Below are the net spin moments per atom of 10 crystals that contain lead. They were calculated, not measured. The method was HSE06, and the program was VASP. The crystal structures had been relaxed with PBE before these calculations. Mean atomic masses come from the formulas alone. No calculation was needed for them.

```
crystal	structure	net moment per atom (μB)	mean atomic mass (u)
RuPbSe4	Cmmm	0.0	104.03
VPbO3	cubic perovskite	0.2	61.23
ZrRuPb2O6	P4mm	0.2	70.27
RuPbO3	cubic perovskite	0.4	71.25
TaFePb2O6	Fm-3m	0.5	74.72
TaFePb2O6	P4/mmm	0.5	74.72
MnPbO4	Cmmm	0.5	54.36
MnPbO3	P6_3/mmc	0.6	62.03
MnPbS3	P6_3mc	0.6	71.66
FePb	P2_13	1.4	131.52
```

Sorted by net spin moment per atom, the table starts with RuPbSe4 at 0.0 μB. It ends with FePb at 1.4 μB. In this table, the mean atomic mass does not follow the net spin moment per atom in any clear way.